# Minimum direct gaps of crystals that contain oxygen

For 8 crystals that contain oxygen, the minimum direct gaps were calculated with HSE06@PBE using GPAW, and the results are given below. The geometries are those obtained from an earlier relaxation with PBE. No calculation is required for the mean atomic mass, which is fixed by the formula.

| crystal | structure | minimum direct gap (eV) | mean atomic mass (u) |
|---|---|---|---|
| LaAgSO | P4/nmm | 2.39 | 73.7 |
| GaInO3 | P6_3/mmc | 3.06 | 46.5 |
| Zn3Sb2O8 | C2/c | 3.07 | 43.7 |
| KSrLaWO6 | F-43m | 4.29 | 54.5 |
| LuTaO4 | I-4m2 | 5.02 | 70.0 |
| K3CO3F | R-3c | 5.66 | 24.5 |
| Li7TaO6 | R3 | 6.53 | 23.3 |
| KBe2BO3F2 | R32 | 7.78 | 17.1 |

At the upper end of the range of minimum direct gap lies KBe2BO3F2 with 7.78 eV. At the lower end lies LaAgSO with 2.39 eV. In general, a larger minimum direct gap goes with a lower mean atomic mass in this table, although the relation does not hold for every pair. One deviation is found for LuTaO4 and GaInO3. The minimum direct gap is 5.02 eV for LuTaO4 and 3.06 eV for GaInO3, while the mean atomic mass is 70.0 u and 46.5 u, so the mean atomic mass of LuTaO4 is higher despite its larger minimum direct gap. When the table is divided into the 3 crystals that contain potassium and the rest, mean values of the minimum direct gap of 5.91 eV and 4.01 eV are found.